For 11 crystals that contain calcium, the formation energy, Debye temperature and elastic constant C44 were computed with PBEsol. The program used was VASP. The table summarises the results.

| crystal | formation energy (eV/atom) | elastic Debye temperature (K) | C44 (GPa) |
|---|---|---|---|
| Ca2Ge (antifluorite) | -0.61 | 315 | 20 |
| CaCuP (P-62m) | -0.78 | 424 | 61 |
| CaMoS4 (I4_1/a) | -0.87 | 234 | 12 |
| CaMg2AsP (P3m1) | -0.95 | 436 | 45 |
| Ca2InAgSe4 (I-42m) | -1.02 | 110 | 3 |
| CaAg2GeO4 (I-42m) | -1.43 | 173 | 4 |
| CaCdO2 (P-4m2) | -1.96 | 239 | 31 |
| SrCaMn2O6 (Fm-3m) | -2.34 | 692 | 112 |
| CaWO3 (cubic perovskite) | -2.37 | 380 | 16 |
| Ca2ScBiO6 (R-3) | -2.53 | 492 | 69 |
| Ca2TaAlO6 (Fm-3m) | -3.14 | 650 | 103 |

Of the crystals in the table, SrCaMn2O6 has the highest elastic constant C44, 112 GPa, and Ca2InAgSe4 has the lowest, 3 GPa. In most cases, a crystal whose elastic constant C44 is higher also has a Debye temperature that is higher. Not every crystal fits this picture. For CaCdO2 the elastic constant C44 is 31 GPa, which is higher than the 16 GPa of CaWO3, but for CaWO3 the Debye temperature is 380 K, and that of CaCdO2, 239 K, is lower.